Computed mean nearest-neighbour distances for a set of crystals of space group P4/mmm

For 9 crystals of space group P4/mmm, the mean nearest-neighbour distances given below were obtained from PET-OMat-S calculations performed with UPET 0.3.1. Unlike the other columns, the mean atomic mass is determined by the formula alone and is not a result of the calculations.

```
crystal,mean atomic mass (u),mean nearest-neighbour distance (Å)
Al3Cu2Ru,52,2.582
BaCaMn2O6,38,2.107
Ba2TaBiO6,76,2.272
Fe8Co7Ni,57,2.459
Sr2TaBiO6,66,2.246
Ba2HfReO6,74,2.231
Al5Ni2PtRu2,65,2.543
CoNi2RuSi8,42,2.344
Ca2TaBiO6,57,2.226
```

The mean nearest-neighbour distance ranges from 2.107 Å for BaCaMn2O6 to 2.582 Å for Al3Cu2Ru. No clear relation between the mean atomic mass and the mean nearest-neighbour distance is apparent in these data.